Calculated density of states near the Fermi level, density and mean nearest-neighbour distance of crystals that contain carbon

The table below lists the density of states near the Fermi level, density and mean nearest-neighbour distance of 7 crystals that contain carbon, as calculated with PBE+D3 in CP2K.

<table>
<tr><th>crystal</th><th>DOS within 0.2 eV of the Fermi level (states/eV per atom)</th><th>density (g/cm³)</th><th>mean nearest-neighbour distance (Å)</th></tr>
<tr><td>Si3GeC2 (Imm2)</td><td>0.131</td><td>3.803</td><td>1.99</td></tr>
<tr><td>Li2Sn2C3 (R3m)</td><td>0.339</td><td>4.766</td><td>2.18</td></tr>
<tr><td>GeSn2C (R3m)</td><td>0.340</td><td>6.516</td><td>2.27</td></tr>
<tr><td>La6ZnSiC2 (P4/mmm)</td><td>0.941</td><td>5.812</td><td>2.78</td></tr>
<tr><td>La6ZnGeC2 (P4/mmm)</td><td>0.912</td><td>6.044</td><td>2.78</td></tr>
<tr><td>La6ZnSnC2 (P4/mmm)</td><td>0.879</td><td>6.197</td><td>2.80</td></tr>
<tr><td>La6ZnPbC2 (P4/mmm)</td><td>0.852</td><td>6.682</td><td>2.81</td></tr>
</table>

Among all entries, the mean nearest-neighbour distance is largest for La6ZnPbC2, with 2.81 Å, and smallest for Si3GeC2, with 1.99 Å. Crystals with a higher density tend to have a larger mean nearest-neighbour distance as well, although the relation is not strict. The comparison of GeSn2C with La6ZnSiC2 runs against this tendency. Although the density of GeSn2C is higher, at 6.516 g/cm³ compared with 5.812 g/cm³, its mean nearest-neighbour distance of 2.27 Å is smaller than the 2.78 Å of La6ZnSiC2.

These calculations leave open whether all of the crystals can actually be made, and some of them have so far existed only on paper.